### Notes on formation energy and mean nearest-neighbour distance in crystals of space group P3m1 that contain arsenic

Calculated formation energy and mean nearest-neighbour distance for 14 crystals of space group P3m1 that contain arsenic (PBEsol, VASP). The mean atomic mass is not a calculated result but follows from the formula.

```json
[
  {"crystal": "Ce2AsN", "formation energy (eV/atom)": -0.873, "mean nearest-neighbour distance (Å)": 2.441, "mean atomic mass (u)": 92.29},
  {"crystal": "MgZnAsCl", "formation energy (eV/atom)": -0.483, "mean nearest-neighbour distance (Å)": 2.436, "mean atomic mass (u)": 50.01},
  {"crystal": "Al5GaAs6", "formation energy (eV/atom)": -0.413, "mean nearest-neighbour distance (Å)": 2.458, "mean atomic mass (u)": 54.51},
  {"crystal": "AlGa5As6", "formation energy (eV/atom)": -0.324, "mean nearest-neighbour distance (Å)": 2.451, "mean atomic mass (u)": 68.76},
  {"crystal": "Li2Ga2SnAs", "formation energy (eV/atom)": -0.277, "mean nearest-neighbour distance (Å)": 2.714, "mean atomic mass (u)": 57.83},
  {"crystal": "Al2GaIn3As6", "formation energy (eV/atom)": -0.268, "mean nearest-neighbour distance (Å)": 2.520, "mean atomic mass (u)": 76.47},
  {"crystal": "Al2SbAs", "formation energy (eV/atom)": -0.228, "mean nearest-neighbour distance (Å)": 2.521, "mean atomic mass (u)": 62.66},
  {"crystal": "Ga5InAs2N4", "formation energy (eV/atom)": -0.224, "mean nearest-neighbour distance (Å)": 2.045, "mean atomic mass (u)": 55.78},
  {"crystal": "Ga6AsP2N3", "formation energy (eV/atom)": -0.212, "mean nearest-neighbour distance (Å)": 2.084, "mean atomic mass (u)": 49.77},
  {"crystal": "Al2In2As3N", "formation energy (eV/atom)": -0.207, "mean nearest-neighbour distance (Å)": 2.311, "mean atomic mass (u)": 65.30},
  {"crystal": "In3TlAs4", "formation energy (eV/atom)": -0.096, "mean nearest-neighbour distance (Å)": 2.647, "mean atomic mass (u)": 106.07},
  {"crystal": "Ga2In4Sb5As", "formation energy (eV/atom)": -0.082, "mean nearest-neighbour distance (Å)": 2.688, "mean atomic mass (u)": 106.87},
  {"crystal": "AlGa3As4N8", "formation energy (eV/atom)": -0.023, "mean nearest-neighbour distance (Å)": 1.949, "mean atomic mass (u)": 40.49},
  {"crystal": "Ga3In3As2N4", "formation energy (eV/atom)": 0.009, "mean nearest-neighbour distance (Å)": 2.154, "mean atomic mass (u)": 63.29}
]
```

Ga3In3As2N4 has the highest formation energy, at 0.009 eV/atom. Ce2AsN has the lowest, at −0.873 eV/atom. Sorting by formation energy does not put the mean nearest-neighbour distance in any recognisable order. Averaged over the 6 crystals that contain indium, the formation energy is −0.145 eV/atom. The remaining crystals average −0.354 eV/atom.